We calculated the elastic constant C11, effective hole mass, elastic constant C44 and minimum direct gap of 13 crystals of three elements with LDA as implemented in GPAW 26.7.0, and the values are collected in the table.

<table>
<tr><th>crystal</th><th>structure</th><th>C11 (GPa)</th><th>hole mass (mₑ)</th><th>C44 (GPa)</th><th>minimum direct gap (eV)</th></tr>
<tr><td>Al3InSb4</td><td>P-4m2</td><td>98.5</td><td>0.1</td><td>36.4</td><td>1.05</td></tr>
<tr><td>InB3P4</td><td>I-42m</td><td>237.0</td><td>0.3</td><td>115.9</td><td>0.57</td></tr>
<tr><td>Al3SbAs2</td><td>I-4m2</td><td>125.3</td><td>0.2</td><td>46.8</td><td>1.17</td></tr>
<tr><td>AlGa3P4</td><td>P-43m</td><td>139.2</td><td>0.2</td><td>65.7</td><td>1.52</td></tr>
<tr><td>HfPdSi</td><td>half-Heusler</td><td>230.7</td><td>0.5</td><td>86.3</td><td>1.43</td></tr>
<tr><td>CsLiSe</td><td>P4/nmm</td><td>46.3</td><td>0.9</td><td>11.8</td><td>2.15</td></tr>
<tr><td>TiCoBi</td><td>half-Heusler</td><td>267.9</td><td>0.7</td><td>52.0</td><td>1.69</td></tr>
<tr><td>Au4BrN</td><td>P-43m</td><td>88.6</td><td>0.3</td><td>0.9</td><td>1.02</td></tr>
<tr><td>Zn3Te2Se</td><td>P3m1</td><td>103.6</td><td>0.2</td><td>24.4</td><td>0.59</td></tr>
<tr><td>TiNiSi</td><td>half-Heusler</td><td>309.6</td><td>1.2</td><td>113.9</td><td>1.25</td></tr>
<tr><td>Ca3PN</td><td>Pm-3m</td><td>175.9</td><td>0.2</td><td>51.0</td><td>0.63</td></tr>
<tr><td>BeHgS2</td><td>P-4m2</td><td>124.7</td><td>0.3</td><td>42.1</td><td>1.12</td></tr>
<tr><td>TiSi2C3</td><td>I-4m2</td><td>422.1</td><td>0.7</td><td>67.5</td><td>0.79</td></tr>
</table>

When the crystals were compared pairwise, the one with the higher elastic constant C44 usually also had the higher elastic constant C11. An exception was InB3P4, whose elastic constant C44 of 115.9 GPa exceeded the 67.5 GPa of TiSi2C3, while its elastic constant C11 of 237.0 GPa was lower than the 422.1 GPa of TiSi2C3.

HfPdSi and TiCoBi were also an exception: HfPdSi had the higher elastic constant C44 (86.3 GPa against 52.0 GPa), yet its elastic constant C11 was lower than that of TiCoBi (230.7 GPa against 267.9 GPa). Averaged over the 3 crystals that contain titanium, the elastic constant C11 was 333.2 GPa, whereas the average over the rest was 137.0 GPa.